### Table of ionisation energy, band gap and electron affinity for films with (111) faces

The table below lists the ionisation energy, band gap and electron affinity of 10 films with (111) faces, all calculated with PBEsol in VASP. The crystal structures themselves had been relaxed beforehand with a different method, PBE.

```
crystal        crystal structure                    film  ionisation energy (eV)  band gap (eV)  electron affinity (eV)
Mg2Sn(111)          antifluorite                  11.8 Å                     3.4            0.1                     3.3
SrH2(111)               fluorite                  16.9 Å                     3.9            1.0                     2.9
Ge(111)                  diamond        10.0 Å, H-capped                     4.5            0.3                     4.2
Si(111)                  diamond        15.8 Å, H-capped                     4.7            0.8                     3.9
Cu2O(111)                  Pn-3m                   5.0 Å                     5.3            0.7                     4.6
Cs2SnI6(111)               Fm-3m                  20.9 Å                     5.7            0.4                     5.4
Cs2TeCl6(111)              Fm-3m                  18.7 Å                     6.1            2.8                     3.4
Rb2TeCl6(111)              Fm-3m                  18.3 Å                     6.2            2.7                     3.6
K2PtCl6(111)               Fm-3m                  17.3 Å                     6.7            1.8                     4.9
CdF2(111)                      –  10 Å, F at the surface                     8.3            3.0                     5.3
```

On the whole, the band gap goes up with the ionisation energy: where the ionisation energy is higher, the band gap is mostly larger too. An example that does not fit is Cs2SnI6(111), whose ionisation energy of 5.7 eV is higher than the 3.9 eV of SrH2(111), while its band gap, at 0.4 eV, is smaller than the 1.0 eV of SrH2(111).